### Crystals of space group P3m1 that contain carbon compared by longitudinal speed of sound, elastic constant C11 and volume per atom

Here we compare 10 crystals of space group P3m1 that contain carbon by their longitudinal speed of sound, elastic constant C11 and volume per atom. The values are not measured but calculated, with PET-OMat-S in UPET 0.3.1.

<table>
<tr><th>crystal</th><th>longitudinal speed of sound (km/s)</th><th>C11 (GPa)</th><th>volume per atom (Å³)</th></tr>
<tr><td>TiSi2C3</td><td>9.4</td><td>363</td><td>11.431</td></tr>
<tr><td>HfCrC</td><td>4.8</td><td>308</td><td>12.983</td></tr>
<tr><td>V3WSi2C2</td><td>7.1</td><td>330</td><td>11.772</td></tr>
<tr><td>HfMoC</td><td>5.2</td><td>361</td><td>14.184</td></tr>
<tr><td>TiSi3C4</td><td>10.1</td><td>393</td><td>11.191</td></tr>
<tr><td>Ge7C</td><td>4.9</td><td>121</td><td>20.881</td></tr>
<tr><td>TaNb2CN2</td><td>7.5</td><td>542</td><td>11.262</td></tr>
<tr><td>NbMoSiC</td><td>6.9</td><td>286</td><td>13.267</td></tr>
<tr><td>ZrAl2W3C2</td><td>5.4</td><td>285</td><td>14.280</td></tr>
<tr><td>Zr2HfCN2</td><td>6.9</td><td>423</td><td>12.300</td></tr>
</table>

No crystal in the table exceeds Ge7C in volume per atom, which reaches 20.881 Å³ there, and none falls below TiSi3C4, at 11.191 Å³. Crystals with a higher longitudinal speed of sound mostly have a smaller volume per atom. An exception is ZrAl2W3C2: its longitudinal speed of sound is higher than that of HfCrC (5.4 km/s against 4.8 km/s), yet its volume per atom is larger (14.280 Å³ against 12.983 Å³).